Formation energy, mean nearest-neighbour distance and density for a set of crystals that contain lithium

For 14 crystals that contain lithium we tabulate the formation energy, mean nearest-neighbour distance and density. These are computed results, obtained with PBEsol using VASP.

| crystal | structure | formation energy (eV/atom) | mean nearest-neighbour distance (Å) | density (g/cm³) |
|---|---|---|---|---|
| LiAu2Pt | P2/m | −0.2636 | 2.7282 | 15.93 |
| LiPd2Bi | Pm-3m | −0.3403 | 2.6734 | 10.69 |
| Li2CdAg3 | P-3m1 | −0.1835 | 2.6910 | 7.68 |
| Li2TiTa | Pmm2 | 0.3400 | 2.6948 | 6.03 |
| NaLiIn2Te4 | I422 | −0.5175 | 2.9739 | 5.50 |
| LiNb2HO6 | R3 | −2.2962 | 1.7391 | 5.01 |
| LiIO3 | P6_3 | −1.1205 | 1.8806 | 4.72 |
| Li3Mg2In2Ni | P-4m2 | −0.2512 | 2.7494 | 4.44 |
| LiGaSeS | Cm | −0.8448 | 2.2906 | 3.68 |
| LiSbS2 | Pmmm | −0.4441 | 2.4471 | 3.64 |
| Li2NbVO6 | Amm2 | −2.4210 | 1.8164 | 3.24 |
| LiMg2Ge | F-43m | −0.1376 | 2.8874 | 2.87 |
| LiMgN | P4_2/mmc | −0.6605 | 2.1574 | 2.43 |
| KLi6Sc | R-3m | 0.1952 | 3.0011 | 0.96 |

There is a tendency, rather than a strict rule, for a higher formation energy to accompany a larger mean nearest-neighbour distance. Compare Li2CdAg3 with NaLiIn2Te4. The formation energy is −0.1835 eV/atom for Li2CdAg3 and −0.5175 eV/atom for NaLiIn2Te4, so Li2CdAg3 has the higher formation energy, but its mean nearest-neighbour distance is smaller: 2.6910 Å against 2.9739 Å. For the mean nearest-neighbour distance, the extremes are KLi6Sc (3.0011 Å) and LiNb2HO6 (1.7391 Å), the former being the largest and the latter the smallest.